Crystals that contain vanadium: volume per atom, density and density of states near the Fermi level

This file holds volume per atom, density and density of states near the Fermi level for 18 crystals that contain vanadium. The values come from WC calculations run in Quantum ESPRESSO 7.5.

```
crystal         structure  volume per atom (Å³)  density (g/cm³)  DOS within 0.2 eV of the Fermi level (states/eV per atom)
HfV               WC type                17.966            10.60                                                       1.33
ZrV2          cubic Laves                16.000             6.68                                                       1.85
VPtSi        half-Heusler                15.993             9.49                                                       0.82
TaV2          cubic Laves                14.681            10.66                                                       1.50
TiVSi              P4/nmm                14.045             5.00                                                       0.77
Ta2V2CN              P3m1                12.067            11.23                                                       0.44
BaVO3    cubic perovskite                11.963             6.56                                                       0.34
TaVCN               P-6m2                11.543             9.28                                                       0.48
TaVN               P4/nmm                11.414            11.92                                                       0.43
VAlFe2            Heusler                11.236             7.01                                                       0.10
VWN                P4/nmm                10.958            12.57                                                       0.44
VO                  Pm-3m                 9.740             5.71                                                       0.59
VW2N3                 R32                 9.600            13.28                                                       0.52
VMo2N3                R32                 9.458             8.34                                                       0.51
VMoN2               P-3m1                 9.162             7.93                                                       0.47
VO              rock salt                 8.837             6.29                                                       1.15
VC              rock salt                 8.775             5.96                                                       0.55
VN              rock salt                 8.508             6.34                                                       0.82
```

In this table, the density of states near the Fermi level says little about the volume per atom. ZrV2 has the highest density of states near the Fermi level in the table, 1.85 states/eV per atom. VAlFe2 has the lowest density of states near the Fermi level, 0.10 states/eV per atom.